The 9 films that contain tantalum below are listed with their surface energy and mean nearest-neighbour distance, computed by PET-MAD-S 1.6 in UPET.

```
crystal         crystal structure    film  surface energy (J/m²)  mean nearest-neighbour distance (Å)
HfTa3(010)                   Cmmm   9.5 Å                  2.187                                 2.81
TaNbAsP(010)                 Imm2   5.1 Å                  2.667                                 2.52
TaNb3S8(100)                 Cmmm   4.2 Å                  0.815                                 2.39
HfTaC2(110)                P4/mmm   6.8 Å                  1.743                                 2.22
TaWN2(100)                   Imm2   5.8 Å                  2.417                                 2.09
TaNbN2(11-20)               P-6m2   4.4 Å                  2.642                                 2.05
TaGaC2(11-20)                 R3m   6.9 Å                  2.034                                 1.98
HfTa2NbO8(010)               Imm2  10.5 Å                  1.170                                 1.96
TaSiC2(11-20)                 R3m   9.6 Å                  2.218                                 1.90
```

The data show no systematic dependence of surface energy on mean nearest-neighbour distance. Similar mean nearest-neighbour distance does not imply similar surface energy: TaGaC2(11-20) and HfTa2NbO8(010) have values of mean nearest-neighbour distance of 1.98 Å and 1.96 Å, yet values of surface energy of 2.034 J/m² and 1.170 J/m².